### Calculated lattice parameters b of crystals of space group P2_1/m that contain sulfur

For 7 crystals of space group P2_1/m that contain sulfur we collect here the lattice parameters b, obtained from calculations with SevenNet-0+D3(BJ) in SevenNet. Only the mean atomic mass is not a calculated quantity here. It is determined by the chemical formula.

| crystal | b (Å) | mean atomic mass (u) |
|---|---|---|
| TiS3 | 3.30 | 36.0 |
| ZrS3 | 3.61 | 46.9 |
| HfS3 | 3.57 | 68.7 |
| Sn2SeS3 | 3.71 | 68.8 |
| Cu2BiSbS4 | 3.86 | 73.3 |
| BiSbS3 | 3.99 | 85.4 |
| HfSeS | 3.66 | 96.5 |

As a rule, crystals with a larger lattice parameter b also tend to have a higher mean atomic mass, though the tendency is not strict. The tendency breaks down for Cu2BiSbS4 and HfSeS: Cu2BiSbS4 has the larger lattice parameter b of the two (3.86 Å against 3.66 Å), yet its mean atomic mass (73.3 u) is lower than that of HfSeS (96.5 u). The lattice parameter b is largest for BiSbS3 (3.99 Å) and smallest for TiS3 (3.30 Å).